### Density of states near the Fermi level, degree of spin polarisation near the Fermi level and net spin moment per atom for crystals that contain copper

We calculated the density of states near the Fermi level, degree of spin polarisation near the Fermi level and net spin moment per atom of 17 crystals that contain copper. The method was LDA, and the program was FLEUR. The results are in the table. Before these calculations, the structures were relaxed with PBEsol. The mean atomic mass in the table followed directly from each formula.

| crystal | mean atomic mass (u) | DOS within 0.2 eV of the Fermi level (states/eV per atom) | degree of spin polarisation (%) | net moment per atom (μB) |
|---|---|---|---|---|
| CuRh (WC type) | 83 | 1.4 | 9.5 | 0.135 |
| CoCu6Pt (P-6m2) | 79 | 0.8 | 58.3 | 0.168 |
| Ce2CuO4 (I4/mmm) | 58 | 1.6 | 74.6 | 0.182 |
| CoCu3 (Pmm2) | 62 | 0.8 | 51.9 | 0.343 |
| CoNi2Cu3 (Cm) | 61 | 1.4 | 72.0 | 0.363 |
| AlCoCu2 (R-3m) | 53 | 0.8 | 47.6 | 0.366 |
| Co3Cu5 (Im-3m) | 62 | 1.0 | 72.7 | 0.434 |
| CoCu2Pt (Pmmm) | 95 | 1.2 | 69.6 | 0.480 |
| CoNiCu2 (Pmmm) | 61 | 1.3 | 64.7 | 0.486 |
| Cs2DyCuCl6 (Fm-3m) | 70 | 1.8 | 99.9 | 0.500 |
| Co3Ni2Cu3 (Pmm2) | 61 | 1.2 | 67.2 | 0.673 |
| Co3Cu3Pt2 (P4mm) | 95 | 0.9 | 51.5 | 0.679 |
| CrInCuRu (P4mm) | 83 | 1.3 | 41.6 | 0.725 |
| Co2NiCu (P4/mmm) | 60 | 1.4 | 72.8 | 0.940 |
| Mn2CuSn (Ama2) | 73 | 0.9 | 11.2 | 0.993 |
| Co5CuPt2 (P3m1) | 94 | 0.9 | 58.3 | 1.079 |
| FeCoCuPd (Pmmm) | 71 | 0.9 | 60.2 | 1.195 |

The largest net spin moment per atom belonged to FeCoCuPd. It came to 1.195 μB. The smallest belonged to CuRh, at 0.135 μB. No clear pattern connected net spin moment per atom with mean atomic mass among these crystals. Compare Co3Ni2Cu3 with Co3Cu3Pt2. Their net spin moment per atom values were close, 0.673 μB and 0.679 μB. Their mean atomic mass values, 61 u and 95 u, were clearly apart.